## Outward shift of the neighbours, maximum shift of a host atom and gap between filled and empty levels for a set of point defects in crystals that contain selenium

Listed below are 10 point defects in crystals that contain selenium together with their outward shift of the neighbours, maximum shift of a host atom and gap between filled and empty levels, as calculated in VASP at the PBEsol level.

| crystal | crystal structure | defect | mean outward shift of neighbours (Å) | max. shift of a host atom (Å) | gap between filled and empty levels (eV) |
|---|---|---|---|---|---|
| TaSeS | – | S vacancy, sheet, cell of 35 atoms | 0.3 | 0.77 | 0.00 |
| Te5Se7 | P1 | Te vacancy (site 2 of 5), cell of 35 atoms | 0.2 | 0.60 | 0.22 |
| LaLuSc2Se6 | P3m1 | La-on-Sc antisite (site 2 of 2), cell of 30 atoms | 0.2 | 0.22 | 0.81 |
| ZnCd3SeS3 | R3m | Se-on-S antisite, cell of 32 atoms | 0.1 | 0.10 | 0.97 |
| In5AgSe8 | P-42m | Ag-on-In antisite (site 1 of 2), cell of 28 atoms | 0.0 | 0.11 | 0.00 |
| MgSc2Se4 | spinel | Mg vacancy, cell of 27 atoms | 0.0 | 0.07 | 0.00 |
| TiSn3SeS7 | Cm | Sn vacancy (next to 6 S), cell of 23 atoms | −0.2 | 0.98 | 0.69 |
| Zn3SeS2 | P3m1 | S vacancy (site 1 of 2), cell of 23 atoms | −0.2 | 0.62 | 1.23 |
| ZnHgSeS | R3m | Hg vacancy, cell of 27 atoms | −0.4 | 0.47 | 0.00 |
| MnSe | NiAs type | Se vacancy, cell of 35 atoms | −0.4 | 1.32 | 0.00 |

The mean gap between filled and empty levels is 0.73 eV among the 3 crystals that contain zinc and 0.25 eV among those that do not. We find no clear pattern linking the outward shift of the neighbours to the gap between filled and empty levels in this set.